This table collects maximum atomic spin moment, maximum gap near the Fermi level and distance to the site's neighbours for 6 arsenic-doped crystals, each calculated with PBE in Quantum ESPRESSO 7.5.

\begin{tabular}{lrrrrr}
\hline
crystal & crystal structure & defect & max. spin moment of an atom (μB) & max. gap near the Fermi level (eV) & mean distance to neighbours (Å) \\
\hline
C & – & As-doped, sheet, cell of 32 atoms & 0.06 & 0.4 & 1.907 \\
GeO2 & rutile & As-doped, cell of 24 atoms & 0.29 & 0.6 & 2.491 \\
CdS & wurtzite & As-doped, cell of 36 atoms & 0.24 & 0.7 & 2.632 \\
MgSe & rock salt & As-doped, cell of 54 atoms & 0.27 & 1.4 & 2.741 \\
Li2Se & antifluorite & As-doped, cell of 48 atoms & 0.29 & 2.4 & 2.617 \\
La2O3 & P-3m1 & As-doped, cell of 30 atoms & 0.48 & 2.5 & 3.091 \\
\hline
\end{tabular}

The largest distance to the site's neighbours in the table belongs to As-doped La2O3, at 3.091 Å, and the smallest to As-doped C, at 1.907 Å. As a rule, the entries with a larger distance to the site's neighbours are also those with a larger maximum gap near the Fermi level.

As-doped CdS and As-doped Li2Se go against this: As-doped CdS has the larger distance to the site's neighbours of the two (2.632 Å against 2.617 Å), yet its maximum gap near the Fermi level is smaller, 0.7 eV against 2.4 eV. Close in distance to the site's neighbours, at 2.632 Å and 2.617 Å, the crystals As-doped CdS and As-doped Li2Se are far apart in maximum gap near the Fermi level, at 0.7 eV and 2.4 eV.